**Calculated minimum direct gap, mean nearest-neighbour distance and formation energy of crystals of space group Amm2**

The following table reports calculated minimum direct gap, mean nearest-neighbour distance and formation energy for 8 crystals of space group Amm2, obtained with optB88-vdW in SIESTA. The mean atomic mass listed in the table is not a calculated quantity but follows directly from the chemical formula.

```json
[
  {"crystal": "KNbO3", "minimum direct gap (eV)": 2.664, "mean atomic mass (u)": 36.00, "mean nearest-neighbour distance (Å)": 2.10, "formation energy (eV/atom)": -2.886},
  {"crystal": "GeSnO3", "minimum direct gap (eV)": 1.899, "mean atomic mass (u)": 47.87, "mean nearest-neighbour distance (Å)": 2.00, "formation energy (eV/atom)": -1.467},
  {"crystal": "Al4As3P", "minimum direct gap (eV)": 1.615, "mean atomic mass (u)": 45.46, "mean nearest-neighbour distance (Å)": 2.45, "formation energy (eV/atom)": -0.649},
  {"crystal": "Al4AsP3", "minimum direct gap (eV)": 1.588, "mean atomic mass (u)": 34.47, "mean nearest-neighbour distance (Å)": 2.41, "formation energy (eV/atom)": -0.715},
  {"crystal": "SnPbO3", "minimum direct gap (eV)": 1.443, "mean atomic mass (u)": 74.78, "mean nearest-neighbour distance (Å)": 2.14, "formation energy (eV/atom)": -1.625},
  {"crystal": "Ga4AsP3", "minimum direct gap (eV)": 0.972, "mean atomic mass (u)": 55.84, "mean nearest-neighbour distance (Å)": 2.41, "formation energy (eV/atom)": -0.393},
  {"crystal": "BaSn2PbO6", "minimum direct gap (eV)": 0.854, "mean atomic mass (u)": 67.79, "mean nearest-neighbour distance (Å)": 2.20, "formation energy (eV/atom)": -2.071},
  {"crystal": "Ga4As3P", "minimum direct gap (eV)": 0.237, "mean atomic mass (u)": 66.83, "mean nearest-neighbour distance (Å)": 2.46, "formation energy (eV/atom)": -0.363}
]
```

The minimum direct gap and the mean atomic mass are inversely correlated: where the minimum direct gap is larger, the mean atomic mass is usually lower. For GeSnO3 and Al4AsP3 the trend is reversed: GeSnO3 has the larger minimum direct gap of the two (1.899 eV against 1.588 eV), while its mean atomic mass is higher (47.87 u against 34.47 u).